Crystals that contain magnesium compared by lattice thermal conductivity at 300 K, mean nearest-neighbour distance, effective electron mass and band gap

The table below lists the lattice thermal conductivity at 300 K, mean nearest-neighbour distance, effective electron mass and band gap of 16 crystals that contain magnesium, all calculated with r2SCAN in VASP 6.6.1.

```
crystal	lattice thermal conductivity at 300 K (W/(m K))	mean nearest-neighbour distance (Å)	electron mass (mₑ)	band gap (eV)
Mg2Si (antifluorite)	12.94	2.740	0.25	0.443
MgHgTe2 (I-42d)	1.03	2.808	0.12	1.228
Cs2Mg2SbP (P4mm)	1.68	3.076	0.38	1.321
Rb2Mg2SbP (P4mm)	2.33	3.035	0.21	1.549
MgCd2Te3 (P3m1)	5.39	2.818	0.12	1.579
MgCdO2 (Pmmn)	6.72	2.143	0.25	1.650
MgSe (rock salt)	11.96	2.732	0.30	2.449
Ca2MgSe3 (P-3m1)	5.56	2.867	0.43	2.677
MgAl2Se4 (I-42m)	13.03	2.431	0.22	2.690
Ca2MgS3 (P-3m1)	9.09	2.744	0.45	2.970
MgTe (zinc blende)	18.84	2.797	0.19	3.101
MgBe3Se4 (P-43m)	30.07	2.305	0.40	3.246
Mg3BeSe4 (P-43m)	20.95	2.393	0.22	3.376
Mg2SeS (P-4m2)	20.83	2.488	0.27	3.476
MgTiO3 (R3c)	13.18	1.895	1.87	3.839
MgSiO3 (R3c)	21.48	1.804	0.44	6.437
```

For the lattice thermal conductivity at 300 K, the extremes are MgBe3Se4 (30.07 W/(m K)) and MgHgTe2 (1.03 W/(m K)), the former being the highest and the latter the lowest. There is a tendency, rather than a strict rule, for a higher lattice thermal conductivity at 300 K to accompany a larger band gap. The trend does not hold for Mg2Si and MgCd2Te3. Although the lattice thermal conductivity at 300 K of Mg2Si is higher (12.94 W/(m K) against 5.39 W/(m K)), its band gap of 0.443 eV is smaller than the 1.579 eV of MgCd2Te3. Although Mg2Si and MgTiO3 are almost matched in lattice thermal conductivity at 300 K (12.94 W/(m K) versus 13.18 W/(m K)), they are well apart in band gap (0.443 eV versus 3.839 eV).